This table holds calculated Debye temperature, shear modulus and elastic constant C11 of 11 crystals that contain zirconium. Method: MACE-MPA-0, program: MACE.

```
crystal    structure  elastic Debye temperature (K)  shear modulus (GPa)  C11 (GPa)
YZrCo6B4      P6/mmm                            597                118.0        367
ZrHfTiN3        I4mm                            569                130.1        443
Zr4HfN5         I4/m                            565                128.3        465
ZrTi5O6        P-62m                            509                 62.1        245
Zr2Hf3N5        R-3m                            501                130.5        435
ZrNbWN3         I4mm                            487                106.5        514
ZrTaPC        P4/mmm                            446                 97.4        275
Sr2ZrPbO6      Fm-3m                            437                 65.9        259
ZrHfB2        P4/mmm                            424                 81.0        260
ZrGaCo2      Heusler                            417                 75.5        239
ZrAlCu2      Heusler                            398                 58.8        186
```

The highest elastic constant C11 belongs to ZrNbWN3 (514 GPa), the lowest to ZrAlCu2 (186 GPa). A higher elastic constant C11 is mostly found in crystals whose shear modulus is higher.

The trend fails for Zr2Hf3N5 against ZrNbWN3. Shear modulus: 130.5 GPa and 106.5 GPa. Elastic constant C11: 435 GPa and 514 GPa. So Zr2Hf3N5 has the higher shear modulus, yet its elastic constant C11 is lower. Split by whether they contain nitrogen, the crystals give mean elastic constant C11 values of 464 GPa (4 crystals) and 262 GPa (the rest).